## Crystals that contain lanthanum: minimum direct gap, density, formation energy and mean nearest-neighbour distance

This entry gives minimum direct gap, density, formation energy and mean nearest-neighbour distance for 12 crystals that contain lanthanum. The values come from r2SCAN calculations in GPAW 26.7.0.

| crystal | structure | minimum direct gap (eV) | density (g/cm³) | formation energy (eV/atom) | mean nearest-neighbour distance (Å) |
|---|---|---|---|---|---|
| KLaZrHfO6 | I-4 | 4.41 | 6.6 | −3.503 | 2.19 |
| NaLaZr2O6 | Imm2 | 4.39 | 5.4 | −3.468 | 2.15 |
| LaScO3 | P3m1 | 4.17 | 5.5 | −3.595 | 2.19 |
| LaNb2AlO8 | Cm | 3.56 | 4.6 | −3.048 | 1.91 |
| NaLaZr2O6 | Fm-3m | 3.20 | 5.3 | −3.351 | 2.23 |
| LaTaO4 | P-4m2 | 3.11 | 8.5 | −3.144 | 2.16 |
| LaCuO2 | R-3m | 2.79 | 5.4 | −2.478 | 1.97 |
| NaLaCo4O8 | F-43m | 1.87 | 5.7 | −1.707 | 1.98 |
| LaTiNO2 | I2_12_12_1 | 1.66 | 6.3 | −2.980 | 2.08 |
| LaNbS4 | C2/c | 0.88 | 4.2 | −1.647 | 2.45 |
| LaNbSe4 | C2/c | 0.43 | 5.6 | −1.392 | 2.59 |
| LaN | rock salt | 0.21 | 6.8 | −1.515 | 2.65 |

A higher formation energy mostly goes with a smaller minimum direct gap in this table. KLaZrHfO6 goes against this: its formation energy is higher than that of LaScO3 (−3.503 eV/atom against −3.595 eV/atom), yet its minimum direct gap is larger (4.41 eV against 4.17 eV).